# Calculated Young's modulus and transverse speed of sound of crystals of space group P1

Every value in the table below is a calculated one: UPET was used with PET-MAD-S 1.6 to obtain the Young's modulus and transverse speed of sound of 11 crystals of space group P1. It should be kept in mind that these calculations cannot show whether each crystal can be made. Some exist only on paper.

| crystal | Young's modulus (GPa) | transverse speed of sound (km/s) |
|---|---|---|
| Ta2Nb2As3P | 239 | 3.1 |
| Hg2GeSnSb3P | 51 | 1.7 |
| ZnBePb2As4 | 79 | 2.2 |
| Hg2GeSnBi3P | 31 | 1.2 |
| Ga4In4As3P5 | 93 | 2.7 |
| SiSn3Se7S | 27 | 1.5 |
| Zn2Si2SbAsP2 | 111 | 3.2 |
| Zn2Sn2SbAsP2 | 84 | 2.5 |
| ZnCu2SiSe3S | 79 | 2.5 |
| Zn2Ge2SbAsP2 | 99 | 2.8 |
| Zn2Pb2SbAsP2 | 69 | 2.1 |

At one end of the range is Zn2Si2SbAsP2, whose transverse speed of sound is highest in the table at 3.2 km/s, and at the other end is Hg2GeSnBi3P, whose transverse speed of sound is lowest, at 1.2 km/s. As a rule, though not without exceptions, the crystals whose Young's modulus is higher also have a higher transverse speed of sound. Not every pair follows this pattern. Compare Ta2Nb2As3P and Zn2Si2SbAsP2: Ta2Nb2As3P has the higher Young's modulus, 239 GPa to 111 GPa, and still its transverse speed of sound, 3.1 km/s, is lower than the 3.2 km/s of Zn2Si2SbAsP2. Compare Zn2Si2SbAsP2 3.2 km/s, Zn2Ge2SbAsP2 2.8 km/s, Zn2Sn2SbAsP2 2.5 km/s, Zn2Pb2SbAsP2 2.1 km/s. These crystals differ in one element only, taken from successive periods of the same group, and each step down brings a fall in transverse speed of sound.